Here we look at 9 crystals that contain calcium. Their band gaps were calculated in Elk 10.4.9 with PBE, and the table below shows the results. The crystal structures used here had been relaxed beforehand with PBEsol. Unlike the other columns, the mean atomic mass was not calculated but simply follows from the formula of each crystal.

| crystal | structure | mean atomic mass (u) | band gap (eV) |
|---|---|---|---|
| CaF2 | P4/mmm | 26 | 5.1 |
| CaZrO3 | P4mm | 36 | 3.5 |
| CaZrO3 | cubic perovskite | 36 | 3.4 |
| Ca3PCl3 | Pm-3m | 37 | 1.7 |
| CaTe | rock salt | 84 | 1.4 |
| CaLiGaP2 | I-4m2 | 36 | 0.5 |
| CaCu5 | P6/mmm | 60 | 0.0 |
| Ca2LiTl | Heusler | 73 | 0.0 |
| Ca3PbO | Pm-3m | 69 | 0.0 |

If you plot the mean atomic mass against the band gap, most points follow a falling trend, so a larger band gap usually means a lower mean atomic mass. Contrary to this tendency, CaTe has a larger band gap than CaCu5 (1.4 eV against 0.0 eV), while its mean atomic mass is higher (84 u against 60 u). A further exception is Ca3PCl3. Its band gap of 1.7 eV is larger than that of CaLiGaP2, which has 0.5 eV, but its mean atomic mass is higher, at 37 u compared with 36 u.